For 10 crystals of space group R-3m, the density, elastic constant C11 and band gap were calculated with PBEsol using GPAW. The results are tabulated below.

```
crystal	density (g/cm³)	C11 (GPa)	band gap (eV)
ScTaC2	9.07	498.3	0.000
Ni3Pb2O2	9.49	119.8	0.000
CsYSe2	5.05	69.6	1.656
CsLaSe2	5.10	62.1	2.050
SiSn	4.55	119.3	0.310
CsScSe2	4.96	74.4	1.159
Mg3Sn2S2	4.02	49.3	0.000
ZrHfO4	8.60	410.5	3.423
Cu7AgO4	6.42	142.8	0.392
Ca2AsBr	3.55	71.6	1.311
```

Crystals with a higher density mostly had a higher elastic constant C11 as well. An exception appeared between CsLaSe2 and SiSn. The density was 5.10 g/cm³ for CsLaSe2 and 4.55 g/cm³ for SiSn, but the elastic constant C11 was 62.1 GPa and 119.3 GPa, so the elastic constant C11 of CsLaSe2 was lower. The elastic constant C11 was highest for ScTaC2, with 498.3 GPa, and lowest for Mg3Sn2S2, with 49.3 GPa. The series CsScSe2 74.4 GPa, CsYSe2 69.6 GPa, CsLaSe2 62.1 GPa differed in one element only, taken down a group, and the elastic constant C11 dropped at each step.